Results for point defects in crystals that contain lutetium: defect formation energy and maximum shift of a host atom

The table gives defect formation energy and maximum shift of a host atom for 17 point defects in crystals that contain lutetium, calculated with PET-OMat-S in UPET 0.3.1.

| crystal | crystal structure | defect | defect formation energy (eV) | max. shift of a host atom (Å) |
|---|---|---|---|---|
| La2LuY3O9 | Cm | Lu-on-Y antisite (site 3 of 3), cell of 30 atoms | -0.2 | 0.081 |
| LuYTa2O8 | C2 | Ta interstitial, cell of 25 atoms | 4.8 | 0.310 |
| LaLuCO | R3m | Lu vacancy, cell of 27 atoms | 5.4 | 0.496 |
| SrLu2O4 | Cmcm | Kr interstitial, cell of 29 atoms | 6.6 | 1.922 |
| Lu2Pd2Pb | P4/mbm | Pd vacancy, cell of 29 atoms | 1.7 | 0.105 |
| LuH2 | fluorite | Lu interstitial, cell of 25 atoms | 6.0 | 0.238 |
| LuTe2 | P4/nmm | Lu vacancy, cell of 23 atoms | 0.0 | 0.121 |
| LaLuPt2Bi2 | R3m | Pt vacancy (next to 4 Bi, 1 La and 3 Lu), cell of 23 atoms | 1.8 | 0.145 |
| LuAlNiRe | F-43m | Ni-on-Lu antisite, cell of 32 atoms | -0.5 | 0.301 |
| LuAu | CsCl type | Lu vacancy, cell of 31 atoms | 0.3 | 0.199 |
| LaLuTa2O8 | C2 | Ta interstitial, cell of 25 atoms | 4.7 | 0.337 |
| ThLuAl6 | P-6m2 | Lu-on-Al antisite (12-fold site), cell of 24 atoms | 0.9 | 0.239 |
| LuNi4Sn | F-43m | Sn vacancy, cell of 23 atoms | 1.5 | 0.327 |
| Lu2MnS4 | spinel | C interstitial, cell of 29 atoms | 3.8 | 1.498 |
| Lu4Se3S | Pm-3m | Lu vacancy (next to 2 S and 4 Se), cell of 31 atoms | -0.3 | 0.081 |
| LuNiSb | half-Heusler | Ni vacancy, cell of 23 atoms | 0.8 | 0.121 |
| LuAsO4 | I4_1/amd | As vacancy, cell of 47 atoms | 8.5 | 1.861 |

The maximum shift of a host atom and the defect formation energy broadly rise together in this table. Not every pair follows the tendency. The Ni-on-Lu antisite in LuAlNiRe has a larger maximum shift of a host atom than the Pd vacancy in Lu2Pd2Pb (0.301 Å and 0.105 Å), but its defect formation energy is lower (-0.5 eV and 1.7 eV). Each defect is neutral, and its energy assumes that atoms come from or go to the pure elements.